Crystals of space group F-43m: minimum direct gap and lattice parameter a

For 6 crystals of space group F-43m, the table gives the minimum direct gap and lattice parameter a as calculated with r2SCAN+D4 using VASP 6.6.1.

| crystal | minimum direct gap (eV) | a (Å) |
|---|---|---|
| Li5BiO | 0.5 | 7.8655 |
| BaLaAgTeO6 | 0.8 | 8.3326 |
| Li2AgSb | 0.8 | 6.5731 |
| Li2CuSb | 1.6 | 6.2694 |
| BaLiLaTeO6 | 4.0 | 7.9691 |
| BaNaLaTeO6 | 3.7 | 8.1459 |

The minimum direct gap ranges from 0.5 eV for Li5BiO to 4.0 eV for BaLiLaTeO6. Sorting the table by lattice parameter a leaves the minimum direct gap without a clear pattern. The 3 crystals that contain lanthanum have a mean minimum direct gap of 2.8 eV. The others average 1.0 eV.